Computed minimum direct gaps of crystals of three elements

Using SIESTA 5.4.2 and optB88-vdW, the minimum direct gaps were calculated for 16 crystals of three elements. The results are tabulated below. Before these calculations, all structures were relaxed with PBE. Of the quantities listed, the mean atomic mass is the one determined by the formula and not by the calculations.

| crystal | structure | mean atomic mass (u) | minimum direct gap (eV) |
|---|---|---|---|
| Ga3InP4 | R3m | 56.0 | 0.87 |
| Sc3InO6 | R3 | 34.6 | 3.82 |
| Lu2In3N5 | Immm | 76.4 | 0.27 |
| Y4AlN5 | R-3m | 45.3 | 1.03 |
| MgNb2O6 | P4_2/mnm | 34.0 | 2.10 |
| SrCaH4 | Pmn2_1 | 22.0 | 3.89 |
| PbTiO3 | Amm2 | 60.6 | 2.69 |
| SiGeO4 | C2 | 27.5 | 4.13 |
| PbZrO3 | cubic perovskite | 69.3 | 2.46 |
| LiScS2 | R-3m | 29.0 | 2.38 |
| ZrSiC2 | P6_3mc | 35.8 | 0.91 |
| Si2GeC3 | P3m1 | 27.5 | 3.25 |
| Al2B3Sb5 | I-4m2 | 69.5 | 0.23 |
| MgCdSe2 | P3m1 | 73.7 | 1.38 |
| YNbO4 | C2/c | 41.0 | 3.68 |
| Ta3NbO10 | P4mm | 56.8 | 1.18 |

A larger minimum direct gap usually goes with a lower mean atomic mass in this table. PbZrO3 and ZrSiC2 run counter to this tendency. PbZrO3 has the larger minimum direct gap of the two, 2.46 eV against 0.91 eV, but a higher mean atomic mass, 69.3 u against 35.8 u. Another exception concerns MgCdSe2 and Ga3InP4. Although the minimum direct gap of MgCdSe2 (1.38 eV) is larger than that of Ga3InP4 (0.87 eV), the mean atomic mass of MgCdSe2 (73.7 u) is higher than that of Ga3InP4 (56.0 u). Averaged over the 7 crystals that contain oxygen, the minimum direct gap is 2.87 eV. The remaining crystals average 1.58 eV. Among the crystals listed, SiGeO4 has the largest minimum direct gap, at 4.13 eV, while Al2B3Sb5 has the smallest, at 0.23 eV.